Using Quantum ESPRESSO and PBEsol, the density of states near the Fermi level and basal-plane product of resistivity and mean free path were calculated for 6 crystals of space group R-3m, as listed in the table below.

```
crystal  DOS within 0.2 eV of the Fermi level (states/eV per atom)  basal-plane product of resistivity and mean free path (×10⁻¹⁶ Ω m²)
Li3In2                                                        0.21                                                                 14.9
CoPtO2                                                        0.16                                                                 13.7
Ag2Au                                                         0.27                                                                  8.2
AlCu                                                          0.31                                                                  6.7
CoAg                                                          1.10                                                                  6.2
AgRu                                                          1.29                                                                  5.0
```

- The density of states near the Fermi level ranges from 0.16 states/eV per atom for CoPtO2 up to 1.29 states/eV per atom for AgRu.
- Crystals with a higher density of states near the Fermi level mostly have a smaller basal-plane product of resistivity and mean free path.
- Li3In2 and CoPtO2 go against this: Li3In2 has a density of states near the Fermi level of 0.21 states/eV per atom and CoPtO2 one of 0.16 states/eV per atom, but the basal-plane product of resistivity and mean free path is 14.9 ×10⁻¹⁶ Ω m² for Li3In2 and 13.7 ×10⁻¹⁶ Ω m² for CoPtO2, so that of Li3In2 is larger.
- Averaged over the 3 crystals that contain silver, the density of states near the Fermi level is 0.89 states/eV per atom. For the rest it is 0.23 states/eV per atom.